All values below are calculated results, not measurements: band gap and longitudinal speed of sound of 9 crystals that contain cadmium, obtained with PBE using VASP.

```
crystal,structure,band gap (eV),longitudinal speed of sound (km/s)
Na6CdCl8,Fm-3m,4.106,3.9
Cd4TeS3,Pmm2,0.386,3.8
Mg4CdO5,Immm,2.212,7.6
ZnCd4TeSe4,R3m,0.000,3.5
CdHg4Te5,I-4m2,0.000,2.7
ZnCdHgTe3,Cm,0.152,3.1
Mg4CdS5,R3m,2.253,5.6
HgCdTe2,R3m,0.000,2.8
Y2CdSe4,spinel,0.619,3.9
```

5 of the crystals contain tellurium. Their mean band gap is 0.108 eV, compared with 2.297 eV for the rest. Band gap tends to follow longitudinal speed of sound: the entries with a higher longitudinal speed of sound mostly show a larger band gap. Mg4CdO5 goes against this: its longitudinal speed of sound is higher than that of Na6CdCl8 (7.6 km/s against 3.9 km/s), yet its band gap is smaller (2.212 eV against 4.106 eV).